Crystals that contain zirconium compared by transverse speed of sound, Poisson's ratio, Young's modulus and bulk modulus

Below are transverse speed of sound, Poisson's ratio, Young's modulus and bulk modulus for 11 crystals that contain zirconium. All values come from PET-OMat-S calculations run in UPET.

```
crystal,structure,transverse speed of sound (km/s),Poisson's ratio,Young's modulus (GPa),bulk modulus (GPa)
ZrTaGe2,R-3m,2.18,0.350,115,127.96
ZrInFeAu,P4mm,1.79,0.349,88,97.37
ZrHf2MoN4,P4mm,3.04,0.326,266,253.81
Zr2Ru3MoSi3,Amm2,3.37,0.303,236,199.79
ZrHf2VO8,Cmmm,3.71,0.294,253,205.02
ZrGeO4,Pmn2_1,4.31,0.278,262,196.78
ZrHfRuN3,P3m1,3.59,0.278,341,255.34
Zr3HfN4,Pm-3m,3.86,0.272,334,243.51
Zr2Hf3N5,R-3m,3.47,0.271,338,245.82
ZrHf2CN2,P3m1,3.69,0.230,373,230.52
ZrTa2Si6,C222,3.94,0.209,282,161.38
```

In general, the Young's modulus increases with the bulk modulus, though not in every case. The trend does not always hold. ZrHf2MoN4 has a higher bulk modulus than ZrHf2CN2 (253.81 GPa against 230.52 GPa), yet its Young's modulus is lower: 266 GPa compared with 373 GPa.